Calculated change in volume per atom and maximum gap near the Fermi level for point defects in crystals that contain cadmium

Calculated change in volume per atom and maximum gap near the Fermi level of 14 point defects in crystals that contain cadmium. Method r2SCAN, program VASP.

\begin{tabular}{lrrrr}
\hline
crystal & crystal structure & defect & change in volume (\%) & max. gap near the Fermi level (eV) \\
\hline
Zn2CdO3 & R3 & Cl-doped, cell of 24 atoms & 6.72 & 0.6 \\
MgZnCd2O4 & Pm & Y-doped, cell of 32 atoms & 2.99 & 0.9 \\
CdAg2SnSeS3 & Cm & 16.7\% Cl & 2.83 & 0.3 \\
Mg6ZnCdO8 & P2/m & 6.25\% F & 2.72 & 2.9 \\
Cd3HgSeS3 & R3m & Bi-doped, cell of 32 atoms & 2.50 & 1.0 \\
Cd3SeS2 & P3m1 & Br-doped, cell of 36 atoms & 1.75 & 1.2 \\
CdSe & wurtzite & Ca-doped, cell of 36 atoms & 1.15 & 1.2 \\
MgZnCd2Se4 & Amm2 & Na-doped, cell of 32 atoms & 1.13 & 1.5 \\
Mg2Cd2Te3S & Pmm2 & In-doped, cell of 32 atoms & 1.08 & 1.4 \\
CsCdBr3 & cubic perovskite & 14.3\% Au & 0.43 & 0.5 \\
CaCd2P2 & P-3m1 & Sb-doped, cell of 30 atoms & 0.19 & 1.0 \\
AlCdAsSe & R3m & Ga-doped, cell of 28 atoms & 0.07 & 1.5 \\
Cd4TeSe3 & Pmm2 & 6.25\% Al & -0.58 & 0.8 \\
Zn2Cd3Te5 & Imm2 & 20\% Cl & -1.34 & 0.6 \\
\hline
\end{tabular}

Maximum gap near the Fermi level is largest for Mg6ZnCdO8 with 6.25% F (2.9 eV) and smallest for CdAg2SnSeS3 with 16.7% Cl (0.3 eV). Maximum gap near the Fermi level shows no clear dependence on change in volume per atom among these crystals. Crystals that contain magnesium (4 of them) average 1.7 eV in maximum gap near the Fermi level, against 0.9 eV for the others.